The table lists the net spin moments per atom of 11 crystals of four elements. The values were calculated with LAK in VASP. The geometries come from an earlier relaxation with PBE. The mean atomic mass was not computed in the calculations. It is derived from the formula.

```
crystal     structure  mean atomic mass (u)  net moment per atom (μB)
LiFePO4           R-3                    23                      0.00
TiNbV2O8         Cmm2                    31                      0.25
SrCaFe2O6      P4/mmm                    34                      0.79
Sc2MnS4Cl2     I4/mmm                    38                      0.33
NbVCrN3           P-6                    40                      0.24
HfTi2NbO8       P-4m2                    41                      0.08
Ca2HfRuO6        C2/m                    46                      0.20
HfTiVN3          Imm2                    53                      0.28
Ba2CaIrO6       Fm-3m                    60                      0.30
La2MoN2O2       P-6m2                    62                      0.19
Mn4Te2SeS         R3m                    73                      2.50
```

Knowing the mean atomic mass of a crystal in this table says little about its net spin moment per atom.